## Table of lattice parameter a and density for crystals of space group R3c that contain oxygen

The lattice parameter a and density shown here for 8 crystals of space group R3c that contain oxygen come from PET-OMAD-S calculations run in UPET 0.3.1. The mean atomic mass isn't a calculated result. It follows directly from the formula.

| crystal | a (Å) | mean atomic mass (u) | density (g/cm³) |
|---|---|---|---|
| ZnSnO3 | 5.28 | 46.4 | 6.83 |
| ScInO3 | 5.41 | 41.6 | 5.67 |
| ZnGeO3 | 5.03 | 37.2 | 6.47 |
| LiNbO3 | 5.13 | 29.6 | 4.67 |
| RuBiO3 | 5.74 | 71.6 | 10.12 |
| TiZnO3 | 5.07 | 32.2 | 5.26 |
| ScGaO3 | 5.17 | 32.5 | 5.10 |
| GaBiO3 | 5.52 | 65.3 | 9.01 |

On the whole, a higher mean atomic mass goes along with a larger lattice parameter a in this table. ZnGeO3 doesn't follow this tendency: its mean atomic mass is higher than that of LiNbO3 (37.2 u against 29.6 u), yet its lattice parameter a is smaller (5.03 Å against 5.13 Å). The largest lattice parameter a in the table belongs to RuBiO3, at 5.74 Å, and the smallest lattice parameter a belongs to ZnGeO3, at 5.03 Å.